# Estimated Vickers hardness, transverse speed of sound and minimum optical phonon frequency across a set of crystals of space group I-4m2

Here we collect 9 crystals of space group I-4m2 and list their estimated Vickers hardness, transverse speed of sound and minimum optical phonon frequency. All values were calculated with PET-OMAD-S, using UPET 0.3.1.

| crystal | estimated Vickers hardness (GPa) | transverse speed of sound (km/s) | min. optical phonon at Γ (cm⁻¹) |
|---|---|---|---|
| Si5C | 9.44 | 4.9 | 131.8 |
| InB2P3 | 9.35 | 3.9 | 97.7 |
| AlIn6N7 | 8.34 | 2.9 | 59.9 |
| Ge5C | 7.03 | 2.9 | 68.5 |
| Al2GaP3 | 6.54 | 3.8 | 103.6 |
| Ga2InP3 | 5.52 | 2.9 | 65.8 |
| Ga2In3P5 | 5.22 | 2.8 | 53.6 |
| Al3Sb2P | 4.73 | 2.9 | 60.6 |
| Ga2InSbAs2 | 4.26 | 2.3 | 54.9 |

If we sort the table by minimum optical phonon frequency, Si5C comes out on top with 131.8 cm⁻¹ and Ga2In3P5 at the bottom with 53.6 cm⁻¹. In most cases, going to a crystal with a higher transverse speed of sound also brings a higher minimum optical phonon frequency. InB2P3 and Al2GaP3 run against this: InB2P3 has the higher transverse speed of sound (3.9 km/s against 3.8 km/s), yet its minimum optical phonon frequency is lower (97.7 cm⁻¹ against 103.6 cm⁻¹). Averaged over the 5 crystals that contain indium, the minimum optical phonon frequency is 66.4 cm⁻¹, compared with 91.1 cm⁻¹ for the remaining ones.